Change in volume per atom, distance to the site's neighbours and substitution energy of aluminium-doped crystals that contain nitrogen

The table below lists the change in volume per atom, distance to the site's neighbours and substitution energy of 8 aluminium-doped crystals that contain nitrogen, all calculated with SevenNet-l3i5 in SevenNet.

| crystal | crystal structure | defect | change in volume (%) | mean distance to neighbours (Å) | substitution energy (eV) |
|---|---|---|---|---|---|
| CdCN2 | R-3m | Al-doped, cell of 32 atoms | −4.1 | 2.0500 | −2.5 |
| Sc2InN3 | P-3m1 | Al-doped, cell of 36 atoms | −2.2 | 2.1476 | −2.3 |
| HfGeSn2N4 | Cm | Al-doped, cell of 32 atoms | −0.4 | 1.9062 | −2.6 |
| YScInN3 | I4mm | Al-doped, cell of 30 atoms | −0.4 | 2.2995 | 2.4 |
| GaN | Cmc2_1 | Al-doped, +1.2% biaxial strain in the (11-20) plane, cell of 32 atoms | −0.3 | 1.9085 | −1.9 |
| SiGe4SnN8 | I-4 | Al-doped, cell of 28 atoms | 0.4 | 1.8881 | −1.4 |
| Si3N4 | I-43d | Al-doped, cell of 56 atoms | 0.5 | 1.8615 | 0.2 |
| Si3Ge3N8 | P31c | Al-doped, cell of 28 atoms | 0.5 | 1.8637 | −1.3 |

We compared the 3 crystals that contain silicon with the rest: their mean change in volume per atom was 0.5 %, compared with −1.5 % for the others. Across the table, the distance to the site's neighbours was generally smaller for crystals whose change in volume per atom was larger. Against this tendency, Al-doped YScInN3 had a larger change in volume per atom than Al-doped CdCN2 (−0.4 % against −4.1 %) but a distance to the site's neighbours that was larger (2.2995 Å against 2.0500 Å). We considered neutral defects only, and their energies assumed that atoms were exchanged with the pure elements.